For 6 crystals that contain antimony, the table gives the mean nearest-neighbour distance, maximum zone-centre phonon frequency without LO shift and minimum optical phonon frequency as calculated with vdW-DF-C09 in SIESTA. The mean atomic mass is not computed but derived from the chemical formula.

| crystal | structure | mean nearest-neighbour distance (Å) | mean atomic mass (u) | max. phonon at Γ, no LO shift (cm⁻¹) | min. optical phonon at Γ (cm⁻¹) |
|---|---|---|---|---|---|
| RuSb2 | Pnnm | 2.640 | 115 | 247.2 | 88.9 |
| LiSbSeO | R3m | 2.497 | 56 | 347.6 | -88.8 |
| BSbP2 | P3m1 | 2.126 | 49 | 793.8 | 72.6 |
| GaSbTe2Se | R3m | 2.864 | 105 | 190.0 | 45.5 |
| Li2NbSbO6 | R-3 | 1.966 | 32 | 803.6 | 88.0 |
| In3Sb2As | Imm2 | 2.717 | 110 | 212.6 | 35.1 |

The maximum zone-centre phonon frequency without LO shift ranges from 190.0 cm⁻¹ for GaSbTe2Se to 803.6 cm⁻¹ for Li2NbSbO6. The order of the crystals by maximum zone-centre phonon frequency without LO shift is the exact reverse of their order by mean nearest-neighbour distance. Where a frequency is negative, it stands for an imaginary mode, and the structure is then not stable in this form.